Results for crystals of space group R3m: Fermi velocity and density of states near the Fermi level

Calculations with SCAN in VASP gave the Fermi velocity and density of states near the Fermi level of the 6 crystals of space group R3m listed here. The geometries had been relaxed with a different method, PBE+D3(BJ), prior to these calculations. Mean atomic masses were taken from the formulas and did not come from the calculations.

```
crystal  mean atomic mass (u)  mean Fermi velocity (×10⁵ m/s)  DOS within 0.2 eV of the Fermi level (states/eV per atom)
HgSiSb2                118.05                          10.239                                                        0.2
NbS2                    52.34                           2.536                                                        0.8
Hg2BiBr                172.52                           3.482                                                        0.2
MgSiSb2                 73.98                           3.675                                                        0.3
TaS2                    81.69                           2.855                                                        0.7
SiPbSb2                119.70                           5.633                                                        0.3
```

Crystals with a higher density of states near the Fermi level mostly had a lower mean atomic mass. TaS2 was an exception when compared with MgSiSb2. Its density of states near the Fermi level was higher, 0.7 states/eV per atom against 0.3 states/eV per atom, and yet its mean atomic mass was higher, 81.69 u against 73.98 u.